# Volume per atom and Young's modulus for a set of crystals of space group I4/mmm

This table summarises the volume per atom and Young's modulus of 11 crystals of space group I4/mmm. The values are not measured but were calculated with PET-MAD-S 1.6 in UPET 0.3.1. Unlike the other quantities, the mean atomic mass is not calculated but derived from the chemical formula.

| crystal | volume per atom (Å³) | mean atomic mass (u) | Young's modulus (GPa) |
|---|---|---|---|
| K2MgI4 | 42.1 | 87.16 | 17.5 |
| Na4MgTe2Br2 | 27.1 | 59.03 | 41.5 |
| YPd2Si2 | 16.9 | 71.58 | 148.7 |
| Ba2HfO4 | 16.7 | 73.88 | 164.4 |
| V2In | 15.8 | 72.23 | 168.1 |
| Zn3AgPt4 | 14.7 | 135.54 | 173.6 |
| V2Al | 14.1 | 42.96 | 178.8 |
| V2Ga | 13.7 | 57.20 | 148.8 |
| Zr2HfTi2N5 | 11.1 | 52.67 | 341.5 |
| Ta2W3CN4 | 10.7 | 98.15 | 282.0 |
| HfTi2CN2 | 10.6 | 52.37 | 400.4 |

Crystals with a higher Young's modulus tend, on the whole, to have a smaller volume per atom. V2In departs from this tendency. Its Young's modulus is higher than that of V2Ga (168.1 GPa against 148.8 GPa), yet its volume per atom is larger (15.8 Å³ against 13.7 Å³).